**Table of minimum direct gaps for crystals of four elements**

The table lists the minimum direct gaps of 15 crystals of four elements, calculated with LAK in VASP. These calculations use structures previously relaxed with PBE. The mean atomic mass follows directly from each formula.

\begin{tabular}{lrrr}
\hline
crystal & structure & mean atomic mass (u) & minimum direct gap (eV) \\
\hline
AlGaIn2Sb4 & Fmm2 & 101.67 & 0.49 \\
YSc4Al2N7 & R3m & 30.05 & 1.63 \\
Sr2HfPbO6 & P4/mmm & 65.69 & 1.67 \\
Sc2GaInN4 & R3m & 41.31 & 1.85 \\
WMoTeO9 & P3m1 & 45.95 & 1.87 \\
ZnCdSn2O6 & R3 & 51.12 & 2.03 \\
Sr2TiPbO6 & I4/m & 52.63 & 2.09 \\
Ti2SnPb3O9 & P4/mmm & 65.34 & 2.31 \\
Al4InAs2P3 & R3m & 46.55 & 2.63 \\
CsLiTa2O6 & Fm-3m & 59.77 & 2.71 \\
ZrSn2Pb3O9 & P-3m1 & 72.95 & 3.32 \\
ScBBi2O6 & R3 & 56.97 & 4.04 \\
BaCaZr2O6 & Amm2 & 45.59 & 4.44 \\
Mg2HfGeO6 & R3 & 39.57 & 4.70 \\
Zr3Hf3Ge2O16 & C2 & 50.43 & 4.90 \\
\hline
\end{tabular}

The minimum direct gap is largest for Zr3Hf3Ge2O16 and smallest for AlGaIn2Sb4, at 4.90 eV and 0.49 eV. The mean atomic mass does not follow the minimum direct gap in any clear way here. The mean minimum direct gap is 4.22 eV among the 3 crystals that contain zirconium and 2.33 eV among the rest.